The table lists the mean nearest-neighbour distance, lattice parameter b and density of 11 crystals of space group P2 that contain oxygen, calculated with PET-MAD-S 1.6 in UPET.

```
crystal    mean nearest-neighbour distance (Å)   b (Å)  density (g/cm³)
Ti3GeO8                                   1.88  5.4400            4.792
ZrHf2TiO8                                 2.01  5.5866            6.420
TaNbIn2O8                                 1.96  5.7875            7.260
MgCdMo2O8                                 1.87  5.7932            5.404
ZrHfGe2O8                                 1.91  5.4588            6.180
V2GaInO8                                  1.82  5.5785            5.550
SnSiO4                                    1.71  5.0075            3.873
AlCuMo2O8                                 1.85  5.5896            5.539
ZrHfSiO6                                  1.76  6.3711            3.521
TiGe3O8                                   1.87  5.3565            5.794
NaAlMo2O8                                 1.84  5.7070            4.717
```

The density mostly follows the mean nearest-neighbour distance. A crystal whose mean nearest-neighbour distance is larger usually also has a higher density. The tendency does not hold for Ti3GeO8 and V2GaInO8. With a mean nearest-neighbour distance of 1.88 Å against 1.82 Å, Ti3GeO8 still has a density of 4.792 g/cm³, which is lower than the 5.550 g/cm³ of V2GaInO8.